Calculated gap between filled and empty levels and substitution energy of strontium-doped crystals

The data set covers 10 strontium-doped crystals. For each of them the table gives the gap between filled and empty levels and substitution energy, calculated with r2SCAN in VASP 6.6.1.

```
crystal   crystal structure                      defect  gap between filled and empty levels (eV)  substitution energy (eV)
BaAgBi             P6_3/mmc  Sr-doped, cell of 24 atoms                                     0.000                       0.3
Sc2Si2O7               C2/m  Sr-doped, cell of 33 atoms                                     0.085                       4.1
BaH2                   Pnma  Sr-doped, cell of 24 atoms                                     3.246                       0.0
Ba3MoO6                C2/m  Sr-doped, cell of 40 atoms                                     2.398                      -0.7
YTaO4                  P2/c  Sr-doped, cell of 24 atoms                                     0.000                       4.9
Y3Sc4N7                 R3m  Sr-doped, cell of 42 atoms                                     0.000                       4.0
BaCu2O2            I4_1/amd  Sr-doped, cell of 30 atoms                                     1.730                      -0.1
LaYO3                   R32  Sr-doped, cell of 30 atoms                                     0.000                       4.4
InAs            zinc blende  Sr-doped, cell of 32 atoms                                     0.000                       0.1
CdTe            zinc blende  Sr-doped, cell of 32 atoms                                     1.223                      -1.9
```

Averaged over the 4 crystals that contain barium, the gap between filled and empty levels is 1.844 eV. For the rest it is 0.218 eV. I see a tendency for crystals with a larger gap between filled and empty levels to have a lower substitution energy, with some exceptions. Against this tendency, the substitution energy of Sr-doped Sc2Si2O7 (4.1 eV) is higher than that of Sr-doped InAs (0.1 eV), although Sr-doped Sc2Si2O7 has a larger gap between filled and empty levels (0.085 eV against 0.000 eV).

For the defects, the charge is zero and the reference for exchanged atoms is the pure elements.